This page gathers densities for 16 crystals of space group R3m. None of these numbers are measured. They come from PBE calculations run in VASP 6.6.1. The mean atomic mass column is not computed by the method. It is fixed by the formula of each crystal.

| crystal | density (g/cm³) | mean atomic mass (u) |
|---|---|---|
| Ga5In2As7 | 5.1 | 78.76 |
| Li4CdPdPb2 | 7.1 | 82.62 |
| AlIn3AsN3 | 5.9 | 61.05 |
| HgPbTeS | 6.6 | 141.86 |
| RuSnAs2 | 6.2 | 92.41 |
| CaZnFe4O8 | 4.8 | 32.63 |
| In4BSb5 | 5.5 | 107.89 |
| LaSc2In2N5 | 6.5 | 52.85 |
| MgAlGaO4 | 4.1 | 26.43 |
| Li2Ag | 3.8 | 40.58 |
| Nb2MnCoSb2 | 8.4 | 90.53 |
| LiFe3Co3Si4 | 6.0 | 42.15 |
| Zn4CdO5 | 5.7 | 45.39 |
| MgZn3GeO6 | 5.0 | 35.37 |
| Zn5Te4S | 5.2 | 86.94 |
| CaZnIN | 5.1 | 61.59 |

The highest density in the table belongs to Nb2MnCoSb2 (8.4 g/cm³). The lowest density belongs to Li2Ag (3.8 g/cm³). On the whole, a higher density goes with a higher mean atomic mass in this table. Expect some exceptions. An example that breaks the pattern: LaSc2In2N5 (density 6.5 g/cm³, mean atomic mass 52.85 u) and In4BSb5 (density 5.5 g/cm³, mean atomic mass 107.89 u). Although the density of LaSc2In2N5 is higher, its mean atomic mass is lower. Density is mean atomic mass over volume per atom, so heavier atoms can be outweighed by a larger volume. That is what happens for In4BSb5: its volume per atom is 32.86 Å³, against 13.43 Å³ for LaSc2In2N5, and this makes it the less dense crystal. The mean density is 4.9 g/cm³ for the 4 crystals that contain oxygen and 6.0 g/cm³ for all others. The density of HgPbTeS (6.6 g/cm³) is very close to that of LaSc2In2N5 (6.5 g/cm³). Their mean atomic mass, 141.86 u and 52.85 u, is clearly different.